# Net spin moments per atom of crystals that contain oxygen

This file holds net spin moments per atom for 18 crystals that contain oxygen. The values come from LDA+U calculations run in GPAW 26.7.0. The crystal structures were relaxed with r2SCAN before these calculations. The mean atomic mass is not a calculated result. It follows from the formula.

| crystal | net moment per atom (μB) | mean atomic mass (u) |
|---|---|---|
| KMgNiIO6 (P312) | 0.2 | 34.5 |
| BaCoO3 (P6_3/mmc) | 0.2 | 48.9 |
| MnSeO4 (Cmcm) | 0.8 | 33.0 |
| BiFeO3 (R3c) | 1.0 | 62.6 |
| TaFePb2O6 (Pmm2) | 0.5 | 74.7 |
| Li2Mn3GaO8 (R-3m) | 0.7 | 26.9 |
| Mn2FeNiO6 (R3) | 1.2 | 32.0 |
| BaFe2P2O8 (P-1) | 0.6 | 33.8 |
| HfTi2VO8 (Cm) | 0.1 | 37.8 |
| LiMnO2 (Pmmn) | 0.0 | 23.5 |
| CrO (P4_2/mmc) | 0.0 | 34.0 |
| NbVO4 (I-4m2) | 0.3 | 34.6 |
| MnCO3 (R-3c) | 0.0 | 23.0 |
| ZnFe4NiO8 (R3m) | 1.6 | 34.0 |
| Mn2SeSO8 (Amm2) | 0.8 | 29.1 |
| MnH4Br2O2 (C2/m) | 0.6 | 27.9 |
| CoCO3 (R-3c) | 0.6 | 23.8 |
| In2CuGeO6 (P-6m2) | 0.1 | 46.2 |

A similar mean atomic mass does not mean a similar net spin moment per atom. KMgNiIO6 and ZnFe4NiO8 have 34.5 u and 34.0 u, but 0.2 μB and 1.6 μB. The net spin moment per atom does not follow the mean atomic mass in any clear way in these data. For the 5 crystals that contain iron, the net spin moment per atom averages 1.0 μB. For the remaining crystals it averages 0.3 μB.